Net spin moment per atom and degree of spin polarisation near the Fermi level for a set of crystals that contain titanium

The table below lists the net spin moment per atom and degree of spin polarisation near the Fermi level of 7 crystals that contain titanium, calculated with PW91 in SIESTA 5.4.2. Before these calculations, the structures had been relaxed with PBEsol. The mean atomic mass is given by the formula alone, so it is not a calculated result.

\begin{tabular}{lrrr}
\hline
crystal & net moment per atom (μB) & mean atomic mass (u) & degree of spin polarisation (\%) \\
\hline
TiNbO4 (P-4m2) & 0.15 & 34 & 87 \\
BaTi3O6 (P4/mmm) & 0.17 & 38 & 56 \\
TiBO3 (R-3c) & 0.20 & 21 & 100 \\
TiV2RuO6 (R3) & 0.40 & 35 & 95 \\
BaTiFe2O6 (P4/mmm) & 0.64 & 39 & 16 \\
TiCo2Cu (P3m1) & 0.76 & 57 & 30 \\
TiVSi (half-Heusler) & 1.17 & 42 & 21 \\
\hline
\end{tabular}

- There is a general tendency for the degree of spin polarisation near the Fermi level to fall as the mean atomic mass rises, though not in every case.
- This does not hold for TiCo2Cu and BaTiFe2O6. Although TiCo2Cu has a higher mean atomic mass, 57 u against 39 u, its degree of spin polarisation near the Fermi level of 30 % is higher than the 16 % of BaTiFe2O6.
- TiBO3 has the highest degree of spin polarisation near the Fermi level in the table, 100 %, and BaTiFe2O6 the lowest, 16 %.